## Summary of defect formation energy and density of states near the Fermi level for point defects in crystals that contain lutetium

The following table summarises defect formation energy and density of states near the Fermi level for 14 point defects in crystals that contain lutetium. The values were computed in VASP at the PBE level.

```
crystal	crystal structure	defect	defect formation energy (eV)	DOS within 0.4 eV of the Fermi level (states/eV per atom)
LuInAu2	Heusler	Lu-on-Au antisite, cell of 32 atoms	1.0	0.390
LuRu2Si2	I4/mmm	Ru-on-Lu antisite, cell of 25 atoms	4.1	0.522
LuAu	CsCl type	Lu-on-Au antisite, cell of 32 atoms	4.3	0.620
Lu2Al3Fe	R-3m	Fe vacancy, cell of 23 atoms	1.3	0.750
LuS	rock salt	Lu vacancy, cell of 31 atoms	0.2	0.374
Lu2AgIrBi2	R3m	Bi vacancy (4-fold site), cell of 23 atoms	2.8	0.288
LuMnCoSi2	I-4m2	Co-on-Lu antisite, cell of 25 atoms	3.7	0.785
LuGaFeO4	R3m	Ga-on-Lu antisite, cell of 28 atoms	5.2	0.383
LaLuPt2Bi2	R3m	La-on-Pt antisite (next to 4 Bi, 1 La and 3 Lu), cell of 24 atoms	4.9	0.354
Li2LuIn	Heusler	In-on-Li antisite, cell of 32 atoms	0.2	0.276
LuCu5	F-43m	Cu-on-Lu antisite, cell of 24 atoms	2.4	0.434
LuYCo4	F-43m	Co vacancy, cell of 23 atoms	1.9	1.148
LuAl8Cu4	I4/mmm	Lu-on-Cu antisite, cell of 26 atoms	2.3	0.379
LuVFeO4	R3m	Fe vacancy, cell of 27 atoms	-0.6	0.632
```

For the Ga-on-Lu antisite in LuGaFeO4, a defect formation energy of 5.2 eV is obtained, the highest in the table. The lowest, −0.6 eV, is obtained for the Fe vacancy in LuVFeO4. A clear connection between the density of states near the Fermi level and the defect formation energy is not apparent in these data.

The defects considered are neutral, and the energies refer to atoms exchanged with the pure elements.